For 10 sheets that contain sulfur, the layer spacing, energy above the bulk and electron affinity given below were calculated with LDA using GPAW 26.7.0.

```
crystal	form	layer spacing (Å)	energy above the bulk (J/m²)	electron affinity (eV)
Ge2Sb2S5	2 layers	15.1008	0.2	5.10
Al2SeS	4 layers	7.9122	0.1	4.40
Ga2SeS	4 layers	7.8645	0.1	4.27
GaS	4 layers	7.6763	0.1	4.26
WS2	5 layers	6.0720	0.2	4.34
MoS2	3 layers	5.9902	0.2	4.56
HfSeS	4 layers	5.8092	0.2	5.43
SnS2	2 layers	5.7141	0.2	5.49
HfS2	3 layers	5.6805	0.2	5.51
PtS2	2 layers	4.5949	0.3	4.95
```

Comparing any two crystals, the one with the larger layer spacing usually has the lower energy above the bulk. The tendency does not hold for Ge2Sb2S5 and GaS. Although Ge2Sb2S5 has the larger layer spacing, 15.1008 Å compared with 7.6763 Å, its energy above the bulk of 0.2 J/m² is higher than the 0.1 J/m² of GaS. The largest layer spacing belongs to Ge2Sb2S5, at 15.1008 Å. The smallest belongs to PtS2, at 4.5949 Å.